Computed Poisson's ratio and density of crystals that contain tungsten

Using CHGNet 0.3.0 within the chgnet package, we calculated the Poisson's ratio and density of 15 crystals that contain tungsten. The results are collected in the table. The mean atomic mass is fixed by the chemical formula and therefore does not depend on the calculations.

```
crystal            Poisson's ratio  density (g/cm³)  mean atomic mass (u)
WSi2 (P6_222)                0.432             9.76                    80
TaW2 (Fmmm)                  0.425            18.10                   183
TiW2 (Fmmm)                  0.421            14.18                   139
WP (WC type)                 0.419            12.34                   107
WN (WC type)                 0.401            15.79                    99
VWO5 (Pmn2_1)                0.368             5.55                    45
TiWO5 (Pmn2_1)               0.366             5.46                    45
GaInCu2W4O16 (C2)            0.353             7.62                    54
LiTiWO5 (Amm2)               0.348             5.46                    40
MgZnW2O8 (P2)                0.348             7.03                    49
HfWSi2O8 (Pm)                0.339             7.43                    46
Al3WMo2O12 (C2/m)            0.317             5.68                    36
W2MoO9 (P-3m1)               0.298             5.86                    51
W3MoO12 (Im-3m)              0.289             6.06                    52
CsYWMoO8 (P3m1)              0.266             3.81                    52
```

A higher density is, for the most part, accompanied by a higher Poisson's ratio. One departure from the trend concerns HfWSi2O8 and VWO5: the density of HfWSi2O8 is higher (7.43 g/cm³ versus 5.55 g/cm³), yet its Poisson's ratio (0.339) is lower than that of VWO5 (0.368). Crystals that contain molybdenum, 4 in number, show a mean Poisson's ratio of 0.292, whereas the others show a mean of 0.384.